Here we look at 7 crystals with the zinc-blende structure. Their Young's modulus and effective hole mass, as listed below, are results of calculations with r2SCAN, performed in GPAW.

```
crystal  Young's modulus (GPa)  hole mass (mₑ)
GaAs                       116            0.12
GaSb                        87            0.06
BN                         903            0.50
SiSn                       104            0.11
AlAs                       112            0.27
AlP                        130            0.36
BAs                        312            0.22
```

When we compare Young's modulus and effective hole mass, we find that the two tend to rise together: a higher Young's modulus mostly goes with a larger effective hole mass. Not every crystal fits this picture. For GaAs the Young's modulus is 116 GPa, which is higher than the 112 GPa of AlAs, but for AlAs the effective hole mass is 0.27 mₑ, and that of GaAs, 0.12 mₑ, is smaller.

Of the crystals in the table, BN has the largest effective hole mass, 0.50 mₑ, and GaSb has the smallest, 0.06 mₑ. The series BAs 0.22 mₑ, AlAs 0.27 mₑ, GaAs 0.12 mₑ is instructive. Only one element changes, moving down a group of the periodic table, but the effective hole mass does not change in one direction throughout.